## Surface energy and work function for a set of films that contain oxygen

This entry collects calculated values of the surface energy and work function for 15 films that contain oxygen. All calculations were carried out in VASP at the PBEsol level.

| crystal | crystal structure | film | surface energy (J/m²) | work function (eV) |
|---|---|---|---|---|
| LiCoO2(11-20) | R-3m | 7.0 Å | 2.373 | 4.348 |
| TiRuO4(001) | P2_1/c | 9.7 Å | 1.334 | 5.599 |
| NbCoO4(001) | C2/m | 12.2 Å | 1.123 | 5.461 |
| WO2(110) | P4_2/mnm | 7.0 Å | 1.642 | 5.393 |
| NbWO4(010) | Cmmm | 14.1 Å | 1.202 | 4.956 |
| Al2CO(11-20) | R3m | 4.8 Å | 1.611 | 4.602 |
| NiCuO4(110) | Imma | 4.0 Å | 0.807 | 6.805 |
| LiOsO3(11-20) | R3c | 7.6 Å | 1.413 | 5.284 |
| NaRhO2(11-20) | R-3m | 4.7 Å | 1.845 | 3.635 |
| CeZnSbO(100) | P4/nmm | 4.1 Å | 0.716 | 3.583 |
| Ba2CoAg2Se2O2(100) | I4/mmm | 8.1 Å | 0.744 | 3.755 |
| MoO2(100) | P4_2/mnm | 4.6 Å | 1.340 | 4.444 |
| OsO2(001) | rutile | 9.6 Å | 2.278 | 4.160 |
| ZnCdO2(110) | P4/mmm | 4.5 Å | 0.564 | 4.793 |
| RhO2(100) | rutile | 6.7 Å | 1.781 | 6.328 |

The work function does not appear to follow the surface energy in any systematic way for the crystals listed here. At the upper end of the work function values stands NiCuO4(110), with 6.805 eV. At the lower end stands CeZnSbO(100), with 3.583 eV.